The following table gives bulk modulus and volume per atom for 7 crystals of space group Pm-3m that contain carbon. The values were obtained with PBE, as implemented in VASP.

```
crystal,bulk modulus (GPa),volume per atom (Å³)
Ta3NbC4,320,11.24
Hf4CN3,265,11.87
ZnCo3C,221,10.40
Si3GeC4,214,8.92
Sc4C3N,162,12.53
Fe3HgC,162,12.12
Sc3PbC,97,19.01
```

Crystals with a larger volume per atom mostly have a lower bulk modulus. The tendency fails for Ta3NbC4 and Si3GeC4. Although Ta3NbC4 has the larger volume per atom, 11.24 Å³ against 8.92 Å³, its bulk modulus of 320 GPa is higher than the 214 GPa of Si3GeC4. The volume per atom ranges from 8.92 Å³ for Si3GeC4 to 19.01 Å³ for Sc3PbC.